**Table of minimum direct gaps for crystals that contain aluminium**

We calculated the minimum direct gaps of 12 crystals that contain aluminium with rVV10 in Quantum ESPRESSO 7.5, and the table summarizes the results. We took the structures as relaxed with PBEsol and did not relax them again. The mean atomic mass in the table is not a result of the calculations. It follows directly from the formula.

| crystal | structure | minimum direct gap (eV) | mean atomic mass (u) |
|---|---|---|---|
| Al5As2P3 | I-4m2 | 1.64 | 37.77 |
| AlCuAs2P2 | C2 | 1.22 | 50.39 |
| Al2O3 | R-3c | 6.24 | 20.39 |
| LaAlO3 | Imma | 3.90 | 42.78 |
| Al2Se3 | R-3c | 1.45 | 58.18 |
| Sc6AlInN8 | P-42m | 2.16 | 32.72 |
| Y6AlInN8 | P-42m | 0.65 | 49.21 |
| Al2InP3 | I-4m2 | 1.83 | 43.62 |
| AlN | wurtzite | 4.22 | 20.49 |
| AlGa3O6 | Cm | 2.71 | 33.21 |
| Al2S3 | R-3c | 2.80 | 30.03 |
| ScAl4InN6 | P3m1 | 1.61 | 29.31 |

Al2O3 has the largest minimum direct gap in the table (6.24 eV), and Y6AlInN8 the smallest (0.65 eV). The mean atomic mass and the minimum direct gap tend to move in opposite directions here: a higher mean atomic mass usually comes with a smaller minimum direct gap. LaAlO3 and ScAl4InN6 go against this trend. LaAlO3 has the higher mean atomic mass of the two (42.78 u against 29.31 u), yet its minimum direct gap (3.90 eV) is larger than that of ScAl4InN6 (1.61 eV). Averaged over the 3 crystals that contain oxygen, the minimum direct gap is 4.28 eV. For the remaining crystals the mean is 1.95 eV.